### Calculated formation energy and lattice parameter a for crystals of space group C222

Below are calculated formation energy and lattice parameter a for 17 crystals of space group C222. Method: PBE, program: the unnamed code. The mean atomic mass is simply taken from each formula and isn't part of the calculated results.

```
crystal      formation energy (eV/atom)  a (Å)  mean atomic mass (u)
AuHgPb8                           0.015   7.14                 205.5
AuSn8Sb                           0.024   6.64                 126.8
In8AuSb                          -0.047   6.94                 123.7
CuAuSn8                          -0.026   6.65                 121.0
CoAuSn8                          -0.062   6.53                 120.6
Ge2Te6C                           0.489   7.06                 102.5
Cr2MoSn6                          0.329   5.35                 101.4
Ta2NbSi2Ge4                      -0.326   4.94                  89.1
Ga8AuSb                          -0.036   6.27                  87.7
AlGa4InAs6                       -0.345   5.81                  72.5
Cr2MoGe6                          0.038   4.76                  70.6
TiTa2NbSi8                       -0.503   4.81                  60.6
ZrHfNb2O8                        -2.895   5.68                  48.6
ZrHfTi2O8                        -3.216   5.54                  41.1
Cr2MoSi6                         -0.373   4.51                  40.9
Sn2CO6                           -1.044   5.47                  38.4
ZrTi2VO8                         -2.907   5.44                  30.5
```

Formation energy and mean atomic mass tend to move together here. The crystals with a higher formation energy mostly show a higher mean atomic mass. Compare Cr2MoGe6 and CoAuSn8: Cr2MoGe6 has a formation energy of 0.038 eV/atom and CoAuSn8 one of -0.062 eV/atom, so Cr2MoGe6 has the higher formation energy. Its mean atomic mass is lower, though: 70.6 u for Cr2MoGe6, 120.6 u for CoAuSn8. A further exception: Ge2Te6C has a higher formation energy than AuHgPb8 (0.489 eV/atom and 0.015 eV/atom), and still its mean atomic mass of 102.5 u is lower than the 205.5 u of AuHgPb8. Here one element moves down its group (Cr2MoSi6 -0.373 eV/atom, Cr2MoGe6 0.038 eV/atom, Cr2MoSn6 0.329 eV/atom), and the formation energy keeps rising. The formation energy runs from -3.216 eV/atom for ZrHfTi2O8 up to 0.489 eV/atom for Ge2Te6C. Splitting the table: 3 crystals contain zirconium, and their mean formation energy is -3.006 eV/atom, against -0.133 eV/atom for the remaining ones.